Calculated density and mean nearest-neighbour distance for a set of crystals of space group P4/mmm

For 11 crystals of space group P4/mmm, the density and mean nearest-neighbour distance given here were obtained from calculations with MACE-MPA-0, performed in MACE. The mean atomic mass follows from the formula of each compound and is included for reference, not as a calculated result.

\begin{tabular}{lrrr}
\hline
crystal & density (g/cm³) & mean atomic mass (u) & mean nearest-neighbour distance (Å) \\
\hline
W3MoO12 & 6.065 & 52 & 1.9280 \\
VFe3N & 7.070 & 46 & 2.0464 \\
BaCaTi2O6 & 4.934 & 37 & 2.1218 \\
CaTi2PbO6 & 5.997 & 44 & 2.1259 \\
Ba2Ca2HgPd3O8 & 6.428 & 63 & 2.1831 \\
Ca2ScBiO6 & 4.988 & 43 & 2.1899 \\
BaSnSO2 & 5.729 & 64 & 2.3955 \\
Co7Pd6Pt & 11.004 & 89 & 2.6572 \\
LaGa5Co & 6.856 & 78 & 2.6759 \\
Ti2NiMo & 7.006 & 63 & 2.6811 \\
SnPb3Se4 & 7.409 & 132 & 3.0695 \\
\hline
\end{tabular}

The highest density in the table belongs to Co7Pd6Pt, with 11.004 g/cm³. The lowest density is that of BaCaTi2O6, with 4.934 g/cm³. A higher mean atomic mass is, for the most part, accompanied by a higher density. One deviation concerns BaSnSO2 and VFe3N. The mean atomic mass is higher for BaSnSO2, at 64 u against 46 u, but the density of BaSnSO2, 5.729 g/cm³, is lower than that of VFe3N, 7.070 g/cm³. That BaSnSO2 is less dense than VFe3N while having the heavier atoms is explained by the space they occupy: 18.56 Å³ per atom in BaSnSO2 and 10.92 Å³ in VFe3N. Density depends only on mean atomic mass and volume per atom, and here the volume prevails.